Table of computed minimum direct gaps for crystals that contain silicon

Calculations with PBEsol in Quantum ESPRESSO provided the minimum direct gaps of the 13 crystals that contain silicon collected in the following table. The column for mean atomic mass is derived from the composition of each crystal rather than from the calculations.

```
crystal,structure,minimum direct gap (eV),mean atomic mass (u)
CaLi2SiO4,P3_121,5.0,18.25
Si2GeN4,P1,3.7,26.40
ZnSi2GeO6,R3,3.4,29.02
KLaSiS4,P2_1/m,2.5,47.76
ZrHf2SiO8,R3m,2.4,50.36
TiSi2SnO8,Immm,1.9,29.23
ZnCdSiO4,Pmc2_1,1.6,38.55
TiSi6C7,R3m,1.4,21.46
Si2Ge3,R-3m,0.6,54.81
Si3Sn,R3,0.5,50.74
TiFe2Si,Heusler,0.4,46.91
SrCaSi,Pnma,0.4,51.93
ZnAu2SiS4,I-42m,0.3,76.96
```

The minimum direct gap ranges from 0.3 eV for ZnAu2SiS4 to 5.0 eV for CaLi2SiO4. In general, the mean atomic mass tends to be lower where the minimum direct gap is larger. A counterexample is provided by KLaSiS4 and TiSi6C7. With a minimum direct gap of 2.5 eV, KLaSiS4 exceeds the 1.4 eV of TiSi6C7 in this respect, yet its mean atomic mass is higher: 47.76 u, as opposed to 21.46 u for TiSi6C7. Another exception concerns Si2Ge3, whose minimum direct gap of 0.6 eV is larger than the 0.4 eV of TiFe2Si, while its mean atomic mass of 54.81 u is nonetheless higher than the 46.91 u of TiFe2Si. Taken as a group, the 5 crystals that contain oxygen reach a mean minimum direct gap of 2.9 eV. The mean for the rest of the table is 1.2 eV.

It should be recognized that such calculations cannot determine whether every crystal listed can actually be prepared. Several are known only from theory.